The table that follows reports the Debye temperature, volume per atom and density of states at the Fermi level of 6 crystals of two elements, each calculated with r2SCAN in the unnamed plane-wave code.

```json
[
  {"crystal": "InBi (zinc blende)", "elastic Debye temperature (K)": 150.75, "volume per atom (Å³)": 38.55, "DOS at the Fermi level (states/eV per atom)": 0.0},
  {"crystal": "ZnTe (rock salt)", "elastic Debye temperature (K)": 226.13, "volume per atom (Å³)": 23.50, "DOS at the Fermi level (states/eV per atom)": 0.5},
  {"crystal": "Ag2F (CdI2 type)", "elastic Debye temperature (K)": 214.90, "volume per atom (Å³)": 14.82, "DOS at the Fermi level (states/eV per atom)": 0.1},
  {"crystal": "NiSi2 (fluorite)", "elastic Debye temperature (K)": 495.93, "volume per atom (Å³)": 13.00, "DOS at the Fermi level (states/eV per atom)": 0.3},
  {"crystal": "NiSi (Pnma)", "elastic Debye temperature (K)": 564.10, "volume per atom (Å³)": 11.90, "DOS at the Fermi level (states/eV per atom)": 0.3},
  {"crystal": "CoSi2 (I4/mmm)", "elastic Debye temperature (K)": 591.26, "volume per atom (Å³)": 11.71, "DOS at the Fermi level (states/eV per atom)": 0.3}
]
```

The values of the Debye temperature span from 150.75 K, found for InBi, to 591.26 K, found for CoSi2. The Debye temperature and the volume per atom largely run against each other, so a higher Debye temperature mostly comes with a smaller volume per atom.

Compare ZnTe with Ag2F. The Debye temperature is higher for ZnTe (226.13 K against 214.90 K), but the volume per atom of ZnTe is larger (23.50 Å³ against 14.82 Å³). Averaged over the 3 crystals that contain silicon, the Debye temperature is 550.43 K, compared with 197.26 K for the remaining ones.